The table below lists lattice parameter a and Poisson's ratio for 9 crystals of the Cu3Au type, calculated with rev-vdW-DF2 in CP2K 2026.2.

<table>
<tr><th>crystal</th><th>a (Å)</th><th>Poisson's ratio</th></tr>
<tr><td>LaIn3</td><td>4.783</td><td>0.27</td></tr>
<tr><td>LuIn3</td><td>4.580</td><td>0.31</td></tr>
<tr><td>YPd3</td><td>4.104</td><td>0.31</td></tr>
<tr><td>Pd3Sn</td><td>4.051</td><td>0.33</td></tr>
<tr><td>ZrPd3</td><td>4.006</td><td>0.30</td></tr>
<tr><td>AgPt3</td><td>3.984</td><td>0.36</td></tr>
<tr><td>TaPd3</td><td>3.950</td><td>0.38</td></tr>
<tr><td>Al3Rh</td><td>3.871</td><td>0.36</td></tr>
<tr><td>Cu3Pt</td><td>3.727</td><td>0.35</td></tr>
</table>

Values of Poisson's ratio range from 0.27 for LaIn3 to 0.38 for TaPd3. Crystals with a higher Poisson's ratio mostly have a smaller lattice parameter a. TaPd3 and Cu3Pt run against this tendency. TaPd3 has the higher Poisson's ratio, 0.38 against 0.35, yet its lattice parameter a is larger: 3.950 Å against 3.727 Å.